A table of density of states near the Fermi level and volume per atom for crystals of space group P-6m2

Calculated values of density of states near the Fermi level and volume per atom for 15 crystals of space group P-6m2 are collected in the table. All calculations used rev-vdW-DF2 and were run in VASP.

```
crystal,DOS within 0.2 eV of the Fermi level (states/eV per atom),volume per atom (Å³)
WMoBr2N2,0.88,14.9
VCrN2Cl2,0.68,15.6
VFeBr2N2,0.37,16.7
Ta2P3,0.57,16.8
VMnBr2N2,0.49,17.2
TaReS4,0.73,18.5
PtMoS4,0.51,18.6
TaMoSe2S2,0.50,19.9
CrWP2I2,0.66,20.0
VWSe4,0.27,20.3
TiWTe2S2,0.65,21.6
HfMoPb2S4,0.49,22.5
NbSbBr,0.69,23.5
NbInTe2Se2,1.14,25.5
ScInPI,0.35,30.9
```

No consistent trend links the density of states near the Fermi level to the volume per atom here. Crystals that contain vanadium, 4 in number, average 0.45 states/eV per atom in density of states near the Fermi level, while the remainder average 0.65 states/eV per atom.

The lowest density of states near the Fermi level, 0.27 states/eV per atom, belongs to VWSe4, and the highest, 1.14 states/eV per atom, to NbInTe2Se2. Although the volume per atom is almost equal for the two crystals (20.0 Å³ for CrWP2I2, 20.3 Å³ for VWSe4), they differ clearly in density of states near the Fermi level (0.66 states/eV per atom against 0.27 states/eV per atom).